**A table of minimum direct gap, ionisation energy and electron affinity for films with (11-20) faces**

The minimum direct gap, ionisation energy and electron affinity in this table came from LDA calculations run in GPAW 26.7.0, one for each of the 10 films with (11-20) faces. The geometries came from an earlier relaxation with PBE.

| crystal | crystal structure | film | minimum direct gap (eV) | ionisation energy (eV) | electron affinity (eV) |
|---|---|---|---|---|---|
| Si3Sn(11-20) | P3m1 | 12.2 Å, H-capped | 1.21 | 4.547 | 3.800 |
| Pb2TeSe(11-20) | R-3m | 9.0 Å | 1.01 | 4.879 | 3.878 |
| GaInSbP(11-20) | R3m | 8.6 Å | 0.83 | 4.898 | 4.067 |
| Ga4BiSbP2(11-20) | – | 8 Å, Bi at the surface | 1.03 | 4.912 | 3.985 |
| In2SbP(11-20) | P3m1 | 8.9 Å | 0.89 | 5.158 | 4.270 |
| AlInP2(11-20) | R3m | 10.1 Å | 1.33 | 5.559 | 4.464 |
| CuCl(11-20) | wurtzite | 5.7 Å | 2.12 | 5.872 | 3.753 |
| MgTe(11-20) | wurtzite | 11.5 Å | 2.44 | 6.045 | 3.608 |
| RbLaCl4(11-20) | R-3m | 10.2 Å | 3.85 | 7.049 | 3.204 |
| AlGaO3(11-20) | R3c | 9.9 Å | 2.07 | 7.424 | 5.353 |

As a tendency rather than a strict rule, the crystals with the larger minimum direct gaps also had the higher ionisation energies. Take Si3Sn(11-20) and In2SbP(11-20). Si3Sn(11-20) had a larger minimum direct gap (1.21 eV vs. 0.89 eV) but a lower ionisation energy (4.547 eV vs. 5.158 eV), which went against the trend.